This table brings together 15 crystals of space group Amm2 and reports their volume per atom and density, which we compute with PET-OMAD-S in UPET 0.3.1. The mean atomic mass does not come from the calculations but follows directly from the formula.

| crystal | mean atomic mass (u) | volume per atom (Å³) | density (g/cm³) |
|---|---|---|---|
| SiC | 20.0 | 10.9 | 3.1 |
| Ga2B2SbN3 | 40.6 | 22.0 | 3.1 |
| NaNbS3 | 42.4 | 22.2 | 3.2 |
| CaCdS2O8 | 28.7 | 12.4 | 3.8 |
| Ca2AgSn | 76.7 | 27.0 | 4.7 |
| Ga2B2PN3 | 29.3 | 10.1 | 4.8 |
| Si2Sn3C3 | 56.0 | 17.6 | 5.3 |
| AlIn3Sb4 | 107.3 | 33.1 | 5.4 |
| ZrWO5 | 50.7 | 14.2 | 5.9 |
| V6BC3 | 35.2 | 9.0 | 6.5 |
| HfGeO3 | 59.8 | 13.6 | 7.3 |
| MgPbO2 | 65.9 | 14.2 | 7.7 |
| Zr2Ru3MoSi3 | 74.0 | 14.9 | 8.2 |
| Zr2HfTiN2 | 72.8 | 14.6 | 8.3 |
| TiNbCu4 | 65.8 | 13.2 | 8.3 |

AlIn3Sb4 has the largest volume per atom in the table, 33.1 Å³, and V6BC3 the smallest, 9.0 Å³. On the whole, the mean atomic mass grows with the volume per atom: where the volume per atom is larger, the mean atomic mass is mostly higher too. Compare Ga2B2SbN3 with TiNbCu4: the volume per atom of Ga2B2SbN3, 22.0 Å³, exceeds that of TiNbCu4, 13.2 Å³, yet the mean atomic mass of Ga2B2SbN3, 40.6 u, is lower than the 65.8 u of TiNbCu4.